Using r2SCAN in VASP, we computed the volume per atom, band gap and density of 15 crystals that contain zinc. The table summarizes what came out. The mean atomic mass in the table is not a calculated result. It follows directly from the formula.

| crystal | volume per atom (Å³) | band gap (eV) | density (g/cm³) | mean atomic mass (u) |
|---|---|---|---|---|
| Cu2ZnSnSe4 (Amm2) | 23.17 | 0.0 | 5.618 | 78.38 |
| Zn3Sn3As4 (P-42m) | 25.56 | 0.0 | 5.536 | 85.20 |
| LiMg2Zn (Heusler) | 17.70 | 0.0 | 2.837 | 30.23 |
| LiZnH2 (P4/mmm) | 9.05 | 0.0 | 3.411 | 18.58 |
| TaZn2 (cubic Laves) | 14.60 | 0.0 | 11.819 | 103.90 |
| Zn4CuO5 (I-4m2) | 11.77 | 0.0 | 5.715 | 40.51 |
| ZnSnTe2 (R-3m) | 27.54 | 0.0 | 6.622 | 109.82 |
| ZnCdHg2Se2S2 (Pmm2) | 25.82 | 0.4 | 6.440 | 100.13 |
| Mg3ZnS4 (Pm-3m) | 17.19 | 0.6 | 3.219 | 33.32 |
| Zn2CdO3 (Cm) | 13.25 | 0.7 | 6.083 | 48.53 |
| ZnCu2O4 (I4_1/a) | 9.70 | 0.8 | 6.270 | 36.64 |
| MgZnGe2O6 (Cm) | 10.76 | 1.0 | 5.109 | 33.09 |
| ZnGa2Te4 (I-4) | 30.74 | 1.5 | 5.520 | 102.18 |
| CaZn3O4 (Cm) | 13.15 | 1.8 | 4.737 | 37.53 |
| ZnCd2Br4F2 (I4/mmm) | 29.86 | 2.6 | 4.003 | 71.98 |

Sorting by mean atomic mass and by density gives broadly similar orders, since crystals with a higher mean atomic mass tend to have a higher density. When ZnGa2Te4 and ZnCu2O4 are compared, the tendency is reversed: ZnGa2Te4 has the higher mean atomic mass, 102.18 u against 36.64 u, yet its density is lower, 5.520 g/cm³ against 6.270 g/cm³. Density equals mean atomic mass divided by volume per atom. The atoms of ZnGa2Te4 are heavier than those of ZnCu2O4, but they occupy 30.74 Å³ each against 9.70 Å³. The larger volume is enough to make ZnGa2Te4 the less dense crystal. A second exception is Zn3Sn3As4, which has a higher mean atomic mass than Zn2CdO3 (85.20 u against 48.53 u), yet its density is lower than that of Zn2CdO3 (5.536 g/cm³ against 6.083 g/cm³). Why is Zn3Sn3As4 less dense than Zn2CdO3 when its atoms are heavier? They are spread out more, at 25.56 Å³ per atom compared with 13.25 Å³, and with density being mean atomic mass over volume per atom, the volume difference wins. For the 3 crystals that contain magnesium, the mean density comes to 3.722 g/cm³. For all others it comes to 5.981 g/cm³. The highest density in the table belongs to TaZn2, and the lowest density belongs to LiMg2Zn.